Calculations with PBE+U in VASP give the volume per atom, band gap on the k-point mesh and formation energy for the 12 crystals of space group P2_1/m in the table below. Gaps under 0.1 eV are given as zero. The mean atomic mass column is read off the formula of each crystal and was not calculated.

```
crystal     volume per atom (Å³)  gap on the k-point mesh (eV)  mean atomic mass (u)  formation energy (eV/atom)
Ca4EuNi5                    22.3                          0.00                    61                      -0.129
CdCo2O3                     15.3                          0.52                    46                      -1.232
CrNiAgO4                    12.0                          0.69                    40                      -1.238
Ba2CrP2O9                   14.5                          0.36                    38                      -2.978
K3GdP2O8                    14.7                          4.94                    33                      -2.982
Cr3Cu2O7                    11.0                          0.00                    33                      -1.654
Ca2Cr3CdO9                  11.0                          0.00                    33                      -2.297
MnCrFe2O6                   10.2                          0.49                    31                      -1.765
Ca2MnCr3O9                  10.7                          0.00                    29                      -2.402
VMnO3F2                     13.9                          1.69                    27                      -2.425
VCoP2O8                     12.0                          1.16                    25                      -2.422
Li2Mn2B2O7                  10.4                          0.90                    20                      -2.378
```

There is a tendency for the volume per atom and the mean atomic mass to rise together: crystals with a larger volume per atom usually have a higher mean atomic mass. One exception: VMnO3F2 has a larger volume per atom than Cr3Cu2O7 (13.9 Å³ against 11.0 Å³), while its mean atomic mass is lower (27 u against 33 u). Splitting the table in two, we find a mean volume per atom of 11.6 Å³ for the 6 crystals that contain chromium and of 14.8 Å³ for the rest.